## Table: lattice parameter a and density of crystals of the CsCl type

For 15 crystals of the CsCl type, the table lists lattice parameter a and density. These are calculated values, obtained with PBE in VASP 6.6.1. I worked out the mean atomic mass from each formula, so it isn't a product of the calculations.

| crystal | a (Å) | density (g/cm³) | mean atomic mass (u) |
|---|---|---|---|
| BN | 2.320 | 3.30 | 12.41 |
| BeNi | 2.611 | 6.32 | 33.85 |
| MnSi | 2.795 | 6.31 | 41.51 |
| TiNi | 3.010 | 6.49 | 53.28 |
| CoCl | 3.079 | 5.42 | 47.19 |
| CoSn | 3.151 | 9.43 | 88.82 |
| BiC | 3.243 | 10.58 | 110.50 |
| HfMo | 3.322 | 12.43 | 137.22 |
| ScAg | 3.438 | 6.24 | 76.41 |
| BeBi | 3.466 | 8.69 | 109.00 |
| CaPd | 3.538 | 5.49 | 73.25 |
| CdSe | 3.565 | 7.03 | 95.69 |
| CuI | 3.653 | 6.49 | 95.22 |
| YHg | 3.726 | 9.29 | 144.75 |
| KMn | 4.154 | 2.18 | 47.02 |

There is a general tendency for the mean atomic mass to be higher where the density is higher. BeNi has a higher density than CoCl (6.32 g/cm³ against 5.42 g/cm³), but its mean atomic mass, 33.85 u, is lower than that of CoCl, 47.19 u. CoCl has heavier atoms than BeNi and yet is less dense. That is entirely down to the space they occupy, a volume per atom of 14.45 Å³ against 8.90 Å³. Compare CoSn and YHg: nearly equal in density (9.43 g/cm³, 9.29 g/cm³), yet clearly apart in mean atomic mass (88.82 u, 144.75 u).